Below are 9 crystals that contain copper with their Fermi velocity and density of states near the Fermi level. Every value comes from a PBE calculation in CP2K. The crystal structures had been relaxed with PBEsol before these calculations.

\begin{tabular}{lrr}
\hline
crystal & mean Fermi velocity (×10⁵ m/s) & DOS within 0.2 eV of the Fermi level (states/eV per atom) \\
\hline
TaCu2W (Heusler) & 3.0 & 1.111 \\
CuO (P4\_2/mmc) & 3.1 & 0.540 \\
CdCuS2 (P3m1) & 3.6 & 0.532 \\
Cu2AgRh (P3m1) & 3.9 & 0.752 \\
AlNiCu2 (P2/m) & 5.4 & 0.450 \\
CuMo (R-3m) & 6.0 & 0.714 \\
LuInCu2 (Heusler) & 7.3 & 0.321 \\
Cu3Pt (P-6m2) & 8.4 & 0.344 \\
AlCu (R-3m) & 9.5 & 0.309 \\
\hline
\end{tabular}

The Fermi velocity and the density of states near the Fermi level tend to move in opposite directions: a higher Fermi velocity usually comes with a lower density of states near the Fermi level. Cu2AgRh and CuO go against the tendency. With 3.9 ×10⁵ m/s against 3.1 ×10⁵ m/s, the Fermi velocity of Cu2AgRh is higher, while its density of states near the Fermi level, 0.752 states/eV per atom, is higher than that of CuO, 0.540 states/eV per atom.

The trend also fails for CuMo relative to CdCuS2. Although its Fermi velocity is higher (6.0 ×10⁵ m/s versus 3.6 ×10⁵ m/s), CuMo has a density of states near the Fermi level of 0.714 states/eV per atom, which is higher than the 0.532 states/eV per atom of CdCuS2. The density of states near the Fermi level ranges from 0.309 states/eV per atom for AlCu to 1.111 states/eV per atom for TaCu2W.